The table below lists the mean nearest-neighbour distance and formation energy of 9 crystals that contain sulfur, all calculated with PBEsol in GPAW 26.7.0.

| crystal | structure | mean nearest-neighbour distance (Å) | formation energy (eV/atom) |
|---|---|---|---|
| Cd2SeSO8 | Amm2 | 1.684 | −1.157 |
| NaLiMn4S8 | F-43m | 2.341 | −0.697 |
| Zn6TeSeS4 | P3m1 | 2.350 | −0.688 |
| SrGeS3 | R3m | 2.669 | −0.648 |
| NbInS4 | R-3m | 2.548 | −0.589 |
| Zn6Te3Se2S | P3m1 | 2.458 | −0.516 |
| ZnCu2PbS4 | I-42m | 2.323 | −0.392 |
| Pb3Te2S | I4/mmm | 3.031 | −0.380 |
| CuSiBiS | R3m | 2.323 | −0.056 |

Among the crystals in the table, Pb3Te2S has the largest mean nearest-neighbour distance at 3.031 Å, and Cd2SeSO8 has the smallest at 1.684 Å. We see no clear connection between mean nearest-neighbour distance and formation energy across these crystals. With a mean nearest-neighbour distance of 2.341 Å for NaLiMn4S8 and 2.323 Å for CuSiBiS, the two are almost equal in mean nearest-neighbour distance. Their formation energy values, −0.697 eV/atom and −0.056 eV/atom, are not.